# Calculated mean nearest-neighbour distance, entropy at 298 K and Young's modulus of crystals that contain bismuth

The table lists the mean nearest-neighbour distance, entropy at 298 K and Young's modulus of 12 crystals that contain bismuth, calculated with PBEsol in VASP.

```
crystal         structure  mean nearest-neighbour distance (Å)  entropy at 298 K (J/(K·mol of atoms))  Young's modulus (GPa)
PtBi            NiAs type                                 2.81                                  48.38                  91.15
Ba2Mg4Bi3As            Cm                                 2.95                                  41.29                  60.67
Sr3BiN              Pm-3m                                 2.80                                  40.53                  93.03
Mg6BiSb3               Cm                                 2.88                                  39.16                  48.91
MgCuBi       half-Heusler                                 2.74                                  38.80                  83.85
NiBiSe              P2_13                                 2.51                                  38.45                 119.11
Sc2BiSb            P4/mmm                                 2.94                                  37.55                  88.06
YNiBi        half-Heusler                                 2.77                                  37.36                 137.74
MgNiBi       half-Heusler                                 2.68                                  36.09                  99.74
Mg6BiAs3               Cm                                 2.68                                  34.84                  52.61
SrCa2BiN           P4/mmm                                 2.67                                  34.77                 107.42
ZrCoBi       half-Heusler                                 2.66                                  33.37                 177.55
```

There is a general tendency for the mean nearest-neighbour distance to be larger in crystals where the entropy at 298 K is higher. NiBiSe goes against this tendency. Its entropy at 298 K is higher than that of Mg6BiAs3 (38.45 J/(K·mol of atoms) against 34.84 J/(K·mol of atoms)), yet its mean nearest-neighbour distance is smaller (2.51 Å against 2.68 Å). The entropy at 298 K is highest for PtBi and lowest for ZrCoBi, with values of 48.38 J/(K·mol of atoms) and 33.37 J/(K·mol of atoms).